### Point defects in crystals that contain germanium: defect formation energy, outward shift of the neighbours and maximum shift of a host atom

This table collects 7 point defects in crystals that contain germanium together with their defect formation energy, outward shift of the neighbours and maximum shift of a host atom. The values come from calculations with PET-OMat-S, run in UPET 0.3.1.

```
crystal     crystal structure                                                                      defect  defect formation energy (eV)  mean outward shift of neighbours (Å)  max. shift of a host atom (Å)
Si7Ge2C                    Cm                           Ge-on-Si antisite (site 5 of 7), cell of 30 atoms                         0.159                                 0.092                            0.1
Si2GeC                  P-4m2  Ge-on-Si antisite, −1% biaxial strain in the (001) plane, cell of 32 atoms                         0.500                                 0.086                            0.1
Si2GeSn                  Pmm2                                         Si-on-Ge antisite, cell of 32 atoms                         0.089                                -0.044                            0.0
GeSb2Se4                 R-3m                                                Ge vacancy, cell of 27 atoms                         0.467                                -0.052                            0.9
Si4GeSn2C5                 Pm                            C-on-Sn antisite (4-fold site), cell of 24 atoms                         1.644                                -0.106                            0.5
SiGe3                   P-4m2                                 Ge vacancy (next to 4 Ge), cell of 31 atoms                         2.521                                -0.322                            0.4
Si2Ge3Sn                   Cm                                  Si vacancy (site 1 of 3), cell of 35 atoms                         1.728                                -0.342                            0.5
```

The outward shift of the neighbours runs from -0.342 Å for the Si vacancy in Si2Ge3Sn up to 0.092 Å for the Ge-on-Si antisite in Si7Ge2C. As a general tendency, the defect formation energy is lower where the outward shift of the neighbours is larger. Here is one case that does not fit: the outward shift of the neighbours is 0.092 Å for the Ge-on-Si antisite in Si7Ge2C and -0.044 Å for the Si-on-Ge antisite in Si2GeSn, while the defect formation energy is 0.159 eV for the Ge-on-Si antisite in Si7Ge2C and 0.089 eV for the Si-on-Ge antisite in Si2GeSn, so the Ge-on-Si antisite in Si7Ge2C has the higher defect formation energy of the two. The crystals that contain carbon, 3 in all, have a mean outward shift of the neighbours of 0.024 Å, while the other crystals have a mean of -0.190 Å. All defects here are neutral, and their energies are for atoms exchanged with the pure elements.